This table lists the bulk modulus, Young's modulus and formation energy of 10 crystals of space group Cm that contain nitrogen. We calculate all values with PET-MAD-S 1.6 in UPET 0.3.1.

| crystal | bulk modulus (GPa) | Young's modulus (GPa) | formation energy (eV/atom) |
|---|---|---|---|
| Ta4VCN4 | 284.45 | 531.7 | -1.20 |
| Nb2V2CN3 | 259.28 | 300.9 | -1.05 |
| HfTa2Nb4N7 | 258.21 | 323.6 | -1.28 |
| Ta5NbN3 | 239.42 | 286.9 | -1.06 |
| Al5InN6 | 187.16 | 280.2 | -1.35 |
| YSc2AlGaN5 | 185.01 | 261.6 | -1.51 |
| YScN2 | 161.05 | 311.8 | -2.05 |
| Y3Sc3AlN7 | 160.98 | 286.7 | -1.91 |
| ScAlIn2N4 | 153.09 | 166.7 | -0.88 |
| Ga5AsP3N | 87.44 | 138.2 | -0.41 |

The table's highest Young's modulus belongs to Ta4VCN4 (531.7 GPa), its lowest to Ga5AsP3N (138.2 GPa). As a rule, though not without exceptions, the Young's modulus is higher where the bulk modulus is higher. Ta5NbN3 and YScN2 run against this tendency: Ta5NbN3 has the higher bulk modulus (239.42 GPa against 161.05 GPa), yet its Young's modulus is lower (286.9 GPa against 311.8 GPa).